Calculations with PBE in the unnamed code yield the volume per atom and band gap of the 7 crystals of space group I4/mcm that contain oxygen in the table. No calculation is needed for the mean atomic mass, which follows from the formula.

```
crystal  volume per atom (Å³)  mean atomic mass (u)  band gap (eV)
SrO3                    21.93                    34            0.0
CaO                     18.79                    28            2.4
BaZrO3                  15.09                    55            3.2
Na4TiO3                 12.68                    23            0.0
SrTiO3                  12.17                    37            1.9
HfO2                    11.03                    70            0.1
MgO2                     8.94                    19            2.7
```

The values of volume per atom and band gap in the table appear unrelated.

Volumes from PBE are usually slightly larger than measured ones, which makes the densities slightly too low.